Densities of states near the Fermi level computed for crystals of space group P3m1

We calculate the densities of states near the Fermi level of 9 crystals of space group P3m1 with TPSS in VASP, and the following table reports the results. A relaxation with r2SCAN precedes these calculations and fixes the crystal structures. The mean atomic mass does not come from the calculations. It follows directly from the formula.

\begin{tabular}{lrr}
\hline
crystal & DOS within 0.2 eV of the Fermi level (states/eV per atom) & mean atomic mass (u) \\
\hline
Si7C & 0.08 & 26.1 \\
TiWC & 0.30 & 81.2 \\
Ti3VAl2C2 & 0.42 & 34.1 \\
AlMo & 0.89 & 61.5 \\
ZrSi3Ge2C2 & 0.29 & 43.1 \\
CoNi2Pd3Si3 & 0.42 & 64.4 \\
TaNbC & 0.28 & 95.3 \\
CoNi2Pt3Si3 & 0.44 & 94.0 \\
Ga5GeSn2 & 0.43 & 82.3 \\
\hline
\end{tabular}

We find no clear connection between the mean atomic mass and the density of states near the Fermi level of these crystals. Among these crystals, AlMo has the highest density of states near the Fermi level, 0.89 states/eV per atom, and Si7C the lowest, 0.08 states/eV per atom. The mean density of states near the Fermi level is 0.27 states/eV per atom among the 5 crystals that contain carbon and 0.55 states/eV per atom among the others.